The values in the table are the transverse speed of sound, longitudinal speed of sound, elastic constant C12 and formation energy of 11 crystals that contain niobium, each calculated with SevenNet-l3i5+D3(BJ) in SevenNet.

```
crystal        structure  transverse speed of sound (km/s)  longitudinal speed of sound (km/s)  C12 (GPa)  formation energy (eV/atom)
LuNbSi2O8          I-4m2                             4.020                               7.806         90                      -2.959
NbInSiGeO8         I-4m2                             3.711                               7.492         82                      -2.143
NaLiNbSbO6            R3                             4.049                               7.084         73                      -2.087
KLiNbSbO6             R3                             3.950                               6.791         54                      -2.048
LiNbAgSbO6            R3                             3.440                               6.362         92                      -1.736
NbRhSi      half-Heusler                             2.482                               6.147        197                      -0.657
NaNbO3               R3c                             3.004                               6.050         79                      -2.457
Na2NbBiO6             R3                             3.067                               5.839         84                      -1.807
Na2TaNbO6             R3                             3.082                               5.810         83                      -2.576
NbRhGe      half-Heusler                             1.976                               5.143        164                      -0.497
NbRhPb      half-Heusler                             0.914                               3.675        116                      -0.011
```

The formation energy ranged from -2.959 eV/atom for LuNbSi2O8 to -0.011 eV/atom for NbRhPb. Broadly, the crystals with the higher transverse speeds of sound were those with the lower formation energies. One exception was NaLiNbSbO6 compared with Na2TaNbO6. Its transverse speed of sound was higher, at 4.049 km/s versus 3.082 km/s, but its formation energy, at -2.087 eV/atom, was higher than the -2.576 eV/atom of Na2TaNbO6. KLiNbSbO6 and NaNbO3 likewise went against the trend. With 3.950 km/s, KLiNbSbO6 had a higher transverse speed of sound than NaNbO3 with 3.004 km/s, while the formation energy of KLiNbSbO6, -2.048 eV/atom, was higher than that of NaNbO3, -2.457 eV/atom. The 8 crystals that contain oxygen had a mean formation energy of -2.227 eV/atom, the rest one of -0.388 eV/atom.